The table lists the substitution energy, change in volume per atom and density of states near the Fermi level of 18 titanium-doped crystals, calculated with r2SCAN in the unnamed plane-wave code.

| crystal | crystal structure | defect | substitution energy (eV) | change in volume (%) | DOS within 0.4 eV of the Fermi level (states/eV per atom) |
|---|---|---|---|---|---|
| ScOs2 | P6_3/mmc | Ti-doped, cell of 36 atoms | 0.7 | -0.5 | 0.860 |
| ScNi2 | cubic Laves | Ti-doped, cell of 24 atoms | 0.6 | -1.1 | 0.805 |
| Sc2C | CdI2 type | Ti-doped, cell of 27 atoms | 0.1 | -1.7 | 0.772 |
| Nb3Au2 | I4/mmm | Ti-doped, cell of 25 atoms | 0.2 | -0.3 | 0.661 |
| AlRu | CsCl type | Ti-doped, cell of 32 atoms | -0.1 | 1.1 | 0.623 |
| Co3W | P6_3/mmc | Ti-doped, cell of 24 atoms | -1.2 | -0.7 | 0.580 |
| VIr3 | Cu3Au type | Ti-doped, cell of 32 atoms | -1.2 | 0.4 | 0.547 |
| Ta3CN2 | R32 | Ti-doped, cell of 24 atoms | -0.1 | -0.6 | 0.471 |
| TaW7N8 | Pm | Ti-doped, cell of 32 atoms | -4.4 | -0.5 | 0.419 |
| Cu3SbSe4 | I-42m | Ti-doped, cell of 32 atoms | -2.7 | -1.6 | 0.410 |
| HfMoCN | P3m1 | Ti-doped, cell of 36 atoms | -0.3 | -1.0 | 0.378 |
| NbCrN | P4/nmm | Ti-doped, cell of 24 atoms | -0.8 | 1.4 | 0.370 |
| NbB2 | P6/mmm | Ti-doped, cell of 24 atoms | -1.2 | -0.9 | 0.308 |
| ZrTa2C3 | P-3m1 | Ti-doped, cell of 24 atoms | 0.2 | -1.7 | 0.295 |
| HfTa4C5 | R-3m | Ti-doped, cell of 40 atoms | 0.2 | -0.8 | 0.278 |
| Ta3Ru5B2 | P4/mbm | Ti-doped, cell of 40 atoms | -1.0 | -0.6 | 0.178 |
| Y4ScAs5 | I4/m | Ti-doped, cell of 40 atoms | 1.7 | -0.9 | 0.153 |
| Zr3HfC4 | Cmmm | Ti-doped, −2.4% biaxial strain in the (110) plane, cell of 32 atoms | 0.4 | -0.5 | 0.132 |

The data gave no indication that the substitution energy and the change in volume per atom were related. The mean change in volume per atom was 0.1 % among the 3 crystals that contain niobium and -0.7 % among those that did not. The defects carried no charge, and the pure elements served as the reference for exchanged atoms in their energies.